**Crystals of space group C2 that contain oxygen: Young's modulus, Debye temperature and density**

Calculations with PBE in the unnamed code provide the Young's modulus, Debye temperature and density of 10 crystals of space group C2 that contain oxygen, which are given in the table below.

| crystal | Young's modulus (GPa) | elastic Debye temperature (K) | density (g/cm³) |
|---|---|---|---|
| Si3GeO8 | 61.3 | 469 | 2.57 |
| Sc4SeS2O3 | 113.4 | 444 | 3.72 |
| MgZn3Cd2O6 | 87.0 | 338 | 5.48 |
| Sc2B2S5O | 76.9 | 420 | 2.71 |
| Nb2ZnCdO7 | 54.0 | 275 | 4.81 |
| Ti2GeO6 | 32.4 | 296 | 2.67 |
| ScInSi2O7 | 171.3 | 579 | 4.09 |
| Sc2TaNbO8 | 144.6 | 446 | 6.03 |
| GeC2O6 | 187.0 | 696 | 3.83 |
| ScAlSi2O7 | 196.0 | 712 | 3.38 |

As the Young's modulus increases, the Debye temperature mostly increases too. Not every pair follows this pattern. For Sc4SeS2O3 the Young's modulus is 113.4 GPa and for Si3GeO8 it is 61.3 GPa, so Sc4SeS2O3 has the higher Young's modulus, yet the Debye temperature of Sc4SeS2O3, 444 K, is lower than the 469 K of Si3GeO8.

A mean Debye temperature of 587 K is found for the 3 crystals that contain silicon, compared with 416 K for the rest. ScAlSi2O7 shows the highest Debye temperature in the table (712 K), while the lowest belongs to Nb2ZnCdO7 (275 K).

Volumes calculated with PBE are usually slightly larger than measured ones, so the densities come out slightly too low.